# The band gap and mean nearest-neighbour distance of crystals that contain selenium

For 11 crystals that contain selenium, the band gap and mean nearest-neighbour distance come from calculations with HSE06 in the unnamed code. The table collects them.

<table>
<tr><th>crystal</th><th>band gap (eV)</th><th>mean nearest-neighbour distance (Å)</th></tr>
<tr><td>In4Cu4Te3SeS4 (P1)</td><td>0.2</td><td>2.43</td></tr>
<tr><td>PbSeS (P4/mbm)</td><td>0.4</td><td>2.52</td></tr>
<tr><td>Pb2TeSe (P4/mmm)</td><td>0.5</td><td>3.18</td></tr>
<tr><td>Pb2TeSe (Pmmn)</td><td>0.9</td><td>3.11</td></tr>
<tr><td>Pb5Te3Se2 (R-3m)</td><td>1.0</td><td>3.17</td></tr>
<tr><td>ZnAlSbSe (R3m)</td><td>1.0</td><td>2.52</td></tr>
<tr><td>ZnSe (P6_222)</td><td>1.6</td><td>2.50</td></tr>
<tr><td>AlGaSe5 (I-4)</td><td>2.4</td><td>2.45</td></tr>
<tr><td>Y4Cu4SeS3O4 (I4mm)</td><td>2.6</td><td>2.32</td></tr>
<tr><td>SiSe2 (C222_1)</td><td>2.9</td><td>2.28</td></tr>
<tr><td>Li2SeC2SN2 (P1)</td><td>5.4</td><td>1.49</td></tr>
</table>

Li2SeC2SN2 has the largest band gap in the table, 5.4 eV. In4Cu4Te3SeS4 has the smallest, 0.2 eV. As a tendency, the mean nearest-neighbour distance is smaller in crystals whose band gap is larger. Pb5Te3Se2 and In4Cu4Te3SeS4 go against this. Pb5Te3Se2 has a larger band gap (1.0 eV against 0.2 eV), yet its mean nearest-neighbour distance is larger (3.17 Å against 2.43 Å). Of the crystals in the table, 4 contain tellurium. They average 0.7 eV in band gap. The remaining crystals average 2.3 eV.